**Crystals that contain titanium: density of states near the Fermi level, volume per atom, formation energy and density**

Below are 10 crystals that contain titanium. For each, density of states near the Fermi level, volume per atom, formation energy and density were calculated with revPBE, using SIESTA 5.4.2.

```
crystal      structure  DOS within 0.2 eV of the Fermi level (states/eV per atom)  volume per atom (Å³)  formation energy (eV/atom)  density (g/cm³)
TiCo4Mo          F-43m                                                        1.8                12.278                       -0.07             8.56
Ti4HCl            P2/m                                                        1.0                14.774                       -0.24             4.27
TiNi            P4/nmm                                                        1.3                13.856                       -0.29             6.39
TiNbGe4           F222                                                        0.4                16.886                       -0.32             7.07
TiVSi4            Amm2                                                        0.5                13.947                       -0.39             4.19
TiPdSi            F222                                                        0.9                15.485                       -0.42             6.52
TiPdPt2Si4          Pm                                                        0.6                15.686                       -0.54             8.69
ZrTiSi4           Amm2                                                        0.2                15.849                       -0.58             4.39
ZrTi3Si2Ge2         Pm                                                        0.4                16.694                       -0.67             5.42
LaYTi2O6         Fm-3m                                                        0.4                12.305                       -3.02             5.66
```

- TiCo4Mo has the highest density of states near the Fermi level in the table, 1.8 states/eV per atom. The lowest density of states near the Fermi level belongs to ZrTiSi4, with 0.2 states/eV per atom.
- Where the formation energy is higher, the density of states near the Fermi level is mostly higher too.
- TiNbGe4 and TiPdPt2Si4 break the trend. The formation energy is higher for TiNbGe4 (-0.32 eV/atom) than for TiPdPt2Si4 (-0.54 eV/atom). The density of states near the Fermi level is lower for TiNbGe4 (0.4 states/eV per atom) than for TiPdPt2Si4 (0.6 states/eV per atom).
- A further exception follows. ZrTiSi4 has a higher formation energy than LaYTi2O6 (-0.58 eV/atom against -3.02 eV/atom). Its density of states near the Fermi level is lower (0.2 states/eV per atom against 0.4 states/eV per atom).
- The crystals that contain silicon number 5. Their density of states near the Fermi level is 0.5 states/eV per atom on average, against 1.0 states/eV per atom for the others.